# Computed values for crystals that contain potassium: Young's modulus, Poisson's ratio, longitudinal speed of sound and elastic constant C11

For 11 crystals that contain potassium, the Young's modulus, Poisson's ratio, longitudinal speed of sound and elastic constant C11 were calculated with MACE-MPA-0, using MACE 0.3.16, and are collected in the table below.

```
crystal              Young's modulus (GPa)  Poisson's ratio  longitudinal speed of sound (km/s)  C11 (GPa)
KYHf2O6 (Fm-3m)                     223.16           0.2730                                 6.3        335
K2TaRuO6 (Fm-3m)                    218.94           0.2803                                 6.8        323
KLaSn2O6 (Fm-3m)                    215.52           0.2509                                 6.5        281
KNbO3 (R3m)                          79.45           0.3609                                 5.5        178
KNaH2 (P4/mmm)                       34.53           0.2140                                 5.2         38
K5Sr2P3 (Fmmm)                       32.27           0.2458                                 4.1         40
KAg2PS4 (I-42m)                      31.46           0.3429                                 3.7         61
K2Ca2BiAs (P4mm)                     31.19           0.2760                                 3.4         44
Cs2K3NaTeO2 (P-4m2)                  19.83           0.3091                                 3.1         31
K4SeS4 (P-43m)                       19.04           0.3133                                 3.6         32
KTlI2 (P4/mmm)                       17.11           0.2969                                 2.1         30
```

The Young's modulus mostly follows the longitudinal speed of sound: crystals with a higher longitudinal speed of sound generally show a higher Young's modulus. An exception can be seen in K2TaRuO6 and KYHf2O6. With a longitudinal speed of sound of 6.8 km/s against 6.3 km/s, K2TaRuO6 has the higher longitudinal speed of sound, and still its Young's modulus is lower: 218.94 GPa against 223.16 GPa for KYHf2O6. Of the crystals in the table, KYHf2O6 has the highest Young's modulus (223.16 GPa) and KTlI2 has the lowest Young's modulus (17.11 GPa). Among the crystals, 5 contain oxygen. Their mean Young's modulus is 151.38 GPa, while the other crystals have a mean of 27.60 GPa.